## Table of change in volume per atom and density of states near the Fermi level for bismuth-doped crystals

The table lists change in volume per atom and density of states near the Fermi level for 9 bismuth-doped crystals, all calculated with r2SCAN in VASP.

| crystal | crystal structure | defect | change in volume (%) | DOS within 0.4 eV of the Fermi level (states/eV per atom) |
|---|---|---|---|---|
| SiSnC2 | R3m | Bi-doped, cell of 28 atoms | 0.746 | 0.116 |
| W | bcc | Bi-doped, cell of 32 atoms | 1.160 | 0.443 |
| TaNb2Ru2W | P4mm | Bi-doped, cell of 24 atoms | 1.368 | 0.799 |
| TaN | WC type | Bi-doped, cell of 36 atoms | 2.214 | 0.078 |
| ZrWN2 | P-6m2 | Bi-doped, cell of 32 atoms | 2.526 | 0.406 |
| ZrCo2Si2 | I4/mmm | Bi-doped, cell of 25 atoms | 2.643 | 0.540 |
| Pt8Si5Ge3 | Pm | Bi-doped, cell of 32 atoms | 2.884 | 0.283 |
| Ta2NbN3 | P-62m | Bi-doped, cell of 36 atoms | 2.945 | 0.137 |
| TiNb2MoN4 | P-6m2 | Bi-doped, cell of 32 atoms | 3.951 | 0.509 |

In this set, change in volume per atom and density of states near the Fermi level appeared unrelated. Of the crystals listed, Bi-doped TiNb2MoN4 had the largest change in volume per atom, 3.951 %, and Bi-doped SiSnC2 the smallest change in volume per atom, 0.746 %.